# Median optical transition energy and onset of strong absorption of crystals of three elements

The following values of the median optical transition energy and onset of strong absorption refer to 9 crystals of three elements and were obtained from r2SCAN (shifted to the RS-DDH gap) calculations performed with VASP 6.6.1.

| crystal | structure | median optical transition energy (eV) | onset of absorption above 10 per μm (eV) |
|---|---|---|---|
| SnPbO3 | cubic perovskite | 7.617 | 4.7 |
| PbZrO3 | cubic perovskite | 7.072 | 4.1 |
| HfPbO3 | cubic perovskite | 7.378 | 4.2 |
| KNbO3 | R3m | 8.696 | 5.1 |
| KTaO3 | cubic perovskite | 9.037 | 4.5 |
| SrSnO3 | Imma | 11.280 | 5.0 |
| PbTiO3 | cubic perovskite | 6.428 | 3.7 |
| Mg2PN3 | Cmc2_1 | 11.515 | 7.0 |
| PbTiO3 | P4mm | 7.978 | 4.8 |

The median optical transition energy and the onset of strong absorption tend to increase together: where the median optical transition energy is higher, the onset of strong absorption is mostly higher too. One departure from this pattern concerns KTaO3 and PbTiO3 (P4mm). The median optical transition energy of KTaO3 is higher (9.037 eV against 7.978 eV), while its onset of strong absorption is lower (4.5 eV against 4.8 eV). A mean onset of strong absorption of 4.3 eV is found for the 5 entries that contain lead, compared with 5.4 eV for the rest of the table.